Crystals of space group P3m1 with their calculated basal-plane thermal expansion coefficient at 300 K, elastic constant C13 and maximum zone-centre phonon frequency without LO shift

The table lists the basal-plane thermal expansion coefficient at 300 K, elastic constant C13 and maximum zone-centre phonon frequency without LO shift of 7 crystals of space group P3m1. All values were calculated with PBEsol in VASP.

```json
[
  {"crystal": "BaAlGeH", "basal-plane thermal expansion coefficient at 300 K (×10⁻⁶/K)": 9, "C13 (GPa)": 25.8, "max. phonon at Γ, no LO shift (cm⁻¹)": 1247.1},
  {"crystal": "Al3Sb2P", "basal-plane thermal expansion coefficient at 300 K (×10⁻⁶/K)": 4, "C13 (GPa)": 33.6, "max. phonon at Γ, no LO shift (cm⁻¹)": 413.2},
  {"crystal": "Al4SbAs3", "basal-plane thermal expansion coefficient at 300 K (×10⁻⁶/K)": 4, "C13 (GPa)": 33.6, "max. phonon at Γ, no LO shift (cm⁻¹)": 373.7},
  {"crystal": "Si5Ge", "basal-plane thermal expansion coefficient at 300 K (×10⁻⁶/K)": 3, "C13 (GPa)": 41.0, "max. phonon at Γ, no LO shift (cm⁻¹)": 497.7},
  {"crystal": "AlGa2N3", "basal-plane thermal expansion coefficient at 300 K (×10⁻⁶/K)": 3, "C13 (GPa)": 85.2, "max. phonon at Γ, no LO shift (cm⁻¹)": 745.9},
  {"crystal": "Al4Sb3As", "basal-plane thermal expansion coefficient at 300 K (×10⁻⁶/K)": 4, "C13 (GPa)": 29.4, "max. phonon at Γ, no LO shift (cm⁻¹)": 351.0},
  {"crystal": "MgHgSe2", "basal-plane thermal expansion coefficient at 300 K (×10⁻⁶/K)": 3, "C13 (GPa)": 34.8, "max. phonon at Γ, no LO shift (cm⁻¹)": 269.9}
]
```

In most pairs of crystals, the one with the larger basal-plane thermal expansion coefficient at 300 K has the lower elastic constant C13.